For 12 crystals that contain silver, the table gives the shear modulus, density and formation energy as calculated with PBEsol in VASP.

```
crystal        structure  shear modulus (GPa)  density (g/cm³)  formation energy (eV/atom)
Cs2InAgBrCl5        I4mm                 11.9            4.312                       -1.41
NaAgBr2             R-3m                 10.9            4.944                       -1.02
Cs2AgAuO2           Fmmm                  9.6            6.360                       -0.85
CuAgI2             P-4m2                 10.2            5.951                       -0.31
BeAg2PbS4          I-42m                 17.1            5.473                       -0.31
Sc4CuAg3           Im-3m                 33.3            6.280                       -0.27
AlCuAgIr            P3m1                 70.1           11.432                       -0.12
AgPd3               Cmmm                 59.4           11.830                       -0.02
ZrAg                R-3m                 22.4            8.600                        0.07
Ta7Ag              Im-3m                 65.4           16.375                        0.12
AgRh3         Cu3Au type                 96.7           12.148                        0.30
Co3Ag         Cu3Au type                 86.9            9.868                        0.36
```

Crystals with a higher formation energy mostly have a higher shear modulus as well. An exception: Cs2AgAuO2, with a higher formation energy than Cs2InAgBrCl5 (-0.85 eV/atom against -1.41 eV/atom), has a shear modulus of 9.6 GPa, which is lower than the 11.9 GPa of Cs2InAgBrCl5. Highest value of shear modulus: AgRh3, 96.7 GPa. Lowest value: Cs2AgAuO2, 9.6 GPa.